# Calculated bulk modulus, Poisson's ratio, Debye temperature and minimum optical phonon frequency in crystals that contain gallium

Calculated bulk modulus, Poisson's ratio, Debye temperature and minimum optical phonon frequency are given here for 11 crystals that contain gallium. The method is PBE, and the program is VASP.

<table>
<tr><th>crystal</th><th>bulk modulus (GPa)</th><th>Poisson's ratio</th><th>elastic Debye temperature (K)</th><th>min. optical phonon at Γ (cm⁻¹)</th></tr>
<tr><td>Al3GaS6 (R3)</td><td>93.02</td><td>0.29</td><td>482</td><td>108</td></tr>
<tr><td>Zn3Ga2O6 (R3m)</td><td>151.11</td><td>0.36</td><td>426</td><td>56</td></tr>
<tr><td>Ga3SbAsP (Cm)</td><td>58.03</td><td>0.23</td><td>318</td><td>63</td></tr>
<tr><td>LaLuGa2O6 (P4/mmm)</td><td>180.85</td><td>0.29</td><td>493</td><td>−160</td></tr>
<tr><td>Ga3BiP2 (I-4m2)</td><td>57.09</td><td>0.27</td><td>274</td><td>42</td></tr>
<tr><td>Ga2O3 (P-3m1)</td><td>51.40</td><td>0.37</td><td>243</td><td>−107</td></tr>
<tr><td>LuGaIn2O6 (P-6m2)</td><td>151.50</td><td>0.34</td><td>389</td><td>59</td></tr>
<tr><td>ScGaO3 (C2/m)</td><td>143.21</td><td>0.30</td><td>552</td><td>92</td></tr>
<tr><td>AlGaInAs3 (Imm2)</td><td>58.00</td><td>0.26</td><td>301</td><td>57</td></tr>
<tr><td>LaYAlGaO6 (R3)</td><td>156.40</td><td>0.27</td><td>547</td><td>104</td></tr>
<tr><td>GaInS3 (R32)</td><td>76.44</td><td>0.36</td><td>281</td><td>60</td></tr>
</table>

In most pairs of crystals, the one with the higher Debye temperature also has the higher bulk modulus. The tendency fails for Al3GaS6 and LuGaIn2O6. The Debye temperature is 482 K for Al3GaS6 and 389 K for LuGaIn2O6. The bulk modulus is 93.02 GPa for Al3GaS6 and 151.50 GPa for LuGaIn2O6, so that of Al3GaS6 is lower. The bulk modulus ranges from 51.40 GPa for Ga2O3 to 180.85 GPa for LaLuGa2O6.

In this table, a phonon frequency below zero is an imaginary frequency. The structure in this form is then not stable.